## Crystals of space group P4/mmm: effective hole mass and minimum optical phonon frequency

This page collects calculated effective hole mass and minimum optical phonon frequency for 12 crystals of space group P4/mmm. The calculations used PBEsol as implemented in VASP 6.6.1.

| crystal | hole mass (mₑ) | min. optical phonon at Γ (cm⁻¹) |
|---|---|---|
| K3I2Br | 0.81 | 26 |
| CsRbPb2Br6 | 0.14 | −33 |
| Rb2CdPbCl6 | 0.23 | −52 |
| Cs2SrSnCl6 | 0.19 | −54 |
| Sc2AlInN4 | 0.28 | −60 |
| Li2PdBr4 | 1.28 | −110 |
| SrTi2PbO6 | 0.48 | −122 |
| LiTlI2 | 0.49 | −123 |
| LiCuCl2 | 1.80 | −145 |
| Sr3ZrTi2O9 | 1.40 | −187 |
| Ca3ZrTi2O9 | 1.61 | −258 |
| HfSnO4 | 0.90 | −360 |

Crystals with a higher minimum optical phonon frequency mostly have a smaller effective hole mass. Compare K3I2Br and Cs2SrSnCl6: the minimum optical phonon frequency of K3I2Br is higher (26 cm⁻¹ against −54 cm⁻¹), while its effective hole mass of 0.81 mₑ is larger than the 0.19 mₑ of Cs2SrSnCl6. Averaged over the 3 crystals that contain lead, the effective hole mass is 0.28 mₑ. For the rest it is 0.97 mₑ. The largest effective hole mass in the table belongs to LiCuCl2 (1.80 mₑ), the smallest to CsRbPb2Br6 (0.14 mₑ).

Negative entries in the phonon table stand for imaginary frequencies. They show that the structure is not stable in this form.